Calculated values of surface energy and work function follow for 18 films with (100) faces. Method: PBEsol. Program: VASP 6.6.1.

```
crystal          crystal structure    film  surface energy (J/m²)  work function (eV)
InTlBi2(100)                  Pmma   7.2 Å                   0.39                4.09
TiCrO4(100)                   Cmmm   6.4 Å                   0.59                6.16
BaPb(100)                     Cmcm  10.6 Å                   0.69                2.80
PdSeS(100)                  Pca2_1  11.4 Å                   0.78                5.14
Ba3Al2Si2(100)                Immm   8.5 Å                   0.83                2.73
TaNb3S8(100)                  Cmmm   4.2 Å                   0.85                5.40
CeAuSb2(100)                P4/nmm   4.4 Å                   0.94                4.09
TaVO4(100)                   I-4m2   5.8 Å                   1.05                3.86
NaMnP(100)                  P4/nmm  11.1 Å                   1.15                3.20
Al5Cu(100)                    Cmmm   5.9 Å                   1.16                4.53
Ru2AsP(100)                 Pmn2_1   6.4 Å                   1.67                4.87
Co3Pd2PtO6(100)               C2/m  14.7 Å                   1.81                4.93
ZnCu6(100)                    C2/m   5.1 Å                   1.86                4.71
TaNbRu2(100)                  P2/m   4.5 Å                   2.36                4.53
LaCo2B2(100)                I4/mmm   3.6 Å                   2.43                3.55
Fe4Co(100)                    C2/m   5.7 Å                   3.07                4.20
NbMo(100)                     Cmmm   9.6 Å                   3.39                3.83
W3Mo2(100)                    C2/m  10.6 Å                   3.74                4.22
```

In this table the work function and the surface energy show no clear relation. The work function ranges from 2.73 eV for Ba3Al2Si2(100) to 6.16 eV for TiCrO4(100).